I calculated the mean nearest-neighbour distance and minimum direct gap of 16 crystals of space group P-3m1 with r2SCAN+D3(BJ), using GPAW 26.7.0, and put the results in the table below.

```
crystal	mean nearest-neighbour distance (Å)	minimum direct gap (eV)
ZrSnSe4	2.6975	1.3
ZrSn2S6	2.5654	1.9
ZrTiS4	2.4934	0.6
SiSn3Se4S4	2.5737	1.0
TiP2O6F2	1.5588	2.8
CaZn2As2	2.5925	0.9
Al2SeS	2.3773	2.7
BaLi2S2	2.5668	3.4
In2SeS	2.5807	1.1
BaAg2S2	2.7525	1.3
HfSnSe4	2.6872	1.4
Ga2TeSe	2.4956	1.0
TiSnSe4	2.6295	0.4
CaZn2P2	2.5053	1.5
K2BaS2	3.0927	3.3
ZnH2O2	1.1933	3.4
```

If you follow one element down its group, TiSnSe4 0.4 eV, ZrSnSe4 1.3 eV, HfSnSe4 1.4 eV, the minimum direct gap goes up at each step. I can't see any clear relation between the minimum direct gap and the mean nearest-neighbour distance in this table.